**Crystals of the CsCl type: Drude plasma energy, product of resistivity and mean free path, Fermi velocity and density of states near the Fermi level**

The table lists the Drude plasma energy, product of resistivity and mean free path, Fermi velocity and density of states near the Fermi level of 11 crystals of the CsCl type. The values were calculated with r2SCAN in the unnamed code. The calculations used structures relaxed beforehand with PBEsol.

| crystal | Drude plasma energy (eV) | resistivity × mean free path (×10⁻¹⁶ Ω m²) | mean Fermi velocity (×10⁵ m/s) | DOS within 0.2 eV of the Fermi level (states/eV per atom) |
|---|---|---|---|---|
| InSb | 9.9 | 6.885 | 11.73 | 0.55 |
| TiGa | 4.9 | 8.001 | 3.00 | 1.09 |
| InPd | 8.1 | 8.938 | 11.36 | 0.30 |
| InRh | 5.1 | 13.118 | 4.06 | 0.51 |
| InGe | 10.9 | 6.068 | 12.92 | 0.48 |
| TiAl | 4.5 | 8.993 | 3.19 | 0.93 |
| ZnAu | 9.7 | 8.199 | 15.91 | 0.22 |
| TiMo | 8.7 | 3.640 | 4.41 | 1.64 |
| LaZn | 5.1 | 11.184 | 4.52 | 0.94 |
| ZnCu | 9.9 | 7.112 | 13.43 | 0.23 |
| ScPt | 7.6 | 7.381 | 8.49 | 0.51 |

The table shows a tendency. The higher the density of states near the Fermi level, the lower the Fermi velocity, in most cases. TiMo goes against this tendency when set beside TiAl. Its density of states near the Fermi level is higher (1.64 states/eV per atom against 0.93 states/eV per atom). Its Fermi velocity is higher (4.41 ×10⁵ m/s against 3.19 ×10⁵ m/s).